## Effective electron mass, band gap and volume per atom of crystals that contain cadmium

Here we look at 14 crystals that contain cadmium. For each one, the table gives the effective electron mass, band gap and volume per atom, calculated with r2SCAN using VASP.

```
crystal	electron mass (mₑ)	band gap (eV)	volume per atom (Å³)
Na2CdSe2O6 (R-3m)	0.68	4.33	14.63
Na2CdSiO4 (C222_1)	0.45	2.99	14.12
HfCdMoO6 (P312)	1.38	2.49	12.76
Zn2CdS3 (I-4m2)	0.18	2.13	21.37
MgCd2S3 (P3m1)	0.20	2.05	24.48
CdBiS2I (C2/m)	0.34	1.90	27.53
Cd2Cu3AgI8 (C2)	0.26	1.72	34.45
Zn3CdSe3S (R3m)	0.13	1.68	23.32
GaIn3Cd2O8 (R-3m)	0.20	1.58	13.36
Cd5HgS6 (Cm)	0.13	1.19	25.57
CdAg2SiSe2S2 (C2)	0.17	1.09	23.83
GaInCdTe4 (P222)	0.14	1.00	34.58
Mg5Cd2Se7 (Immm)	0.36	0.91	21.26
Cd6TeSe3S2 (P3m1)	0.10	0.34	28.71
```

Of all the crystals in the table, Na2CdSe2O6 has the largest band gap, at 4.33 eV, and Cd6TeSe3S2 has the smallest band gap, at 0.34 eV. The effective electron mass and the band gap tend to go together here. In most cases, a crystal whose effective electron mass is larger also has a band gap that is larger, although there can be exceptions. Mg5Cd2Se7 does not follow this pattern. Its effective electron mass of 0.36 mₑ is larger than the 0.18 mₑ of Zn2CdS3, yet its band gap, 0.91 eV, is smaller than that of Zn2CdS3 (2.13 eV). On average, the band gap is 2.85 eV for the 4 crystals that contain oxygen and 1.40 eV for all the others.